**A look at static permittivity and shear modulus in crystals that contain oxygen**

Here are 10 crystals that contain oxygen, each with its static permittivity and shear modulus. The numbers come from calculations with PBE, run in Quantum ESPRESSO.

```
crystal,structure,static relative permittivity,shear modulus (GPa)
LaAlO3,cubic perovskite,41.7,128.5
PbTiO3,P4mm,32.8,38.3
ZrO2,I4_1/amd,17.0,39.5
MgZnO2,Pmn2_1,7.9,43.3
MgO,P6_3/mmc,7.7,62.2
SnO2,P3_121,7.5,6.6
MgZnO2,Cmmm,7.4,35.4
MgO,zinc blende,6.1,47.2
MgO,Pm-3n,4.7,34.2
SiO2,Fd-3m,3.9,53.8
```

LaAlO3 has the highest shear modulus in the table. The lowest belongs to SnO2. The static permittivity and the shear modulus do not follow each other in any obvious way.